# Surface energy and mean nearest-neighbour distance for a set of films that contain nitrogen

In this example we computed the surface energy and mean nearest-neighbour distance of 10 films that contain nitrogen. Every calculation used PET-OMat-S and was run in UPET.

\begin{tabular}{lrrrr}
\hline
crystal & crystal structure & film & surface energy (J/m²) & mean nearest-neighbour distance (Å) \\
\hline
TaN(11-20) & WC type & 5.9 Å & 2.56 & 2.11 \\
Hf3CN2(10-10) & P-3m1 & 5.5 Å & 2.54 & 2.08 \\
AlN(10-10) & wurtzite & 10.8 Å & 2.16 & 1.85 \\
TiNb2N3(010) & Cmcm & 15.3 Å & 1.77 & 2.17 \\
ZrN(001) & rock salt & 15.9 Å & 1.17 & 2.25 \\
TiNbCN(110) & P4/mmm & 6.5 Å & 1.07 & 2.13 \\
MgZn2N2(11-20) & P-3m1 & 6.6 Å & 1.06 & 1.91 \\
Ru2N(11-20) & R-3m & 5.4 Å & 0.88 & 1.89 \\
In5AsP3N(010) & Imm2 & 6.1 Å & 0.62 & 2.46 \\
Sr2CN2Cl2(010) & C2/m & 8.5 Å & 0.40 & 2.09 \\
\hline
\end{tabular}

Looking down the mean nearest-neighbour distance column, we found the largest value for In5AsP3N(010) (2.46 Å) and the smallest for AlN(10-10) (1.85 Å). In this set of crystals, the surface energy told us little about the mean nearest-neighbour distance. We saw no clear pattern between them.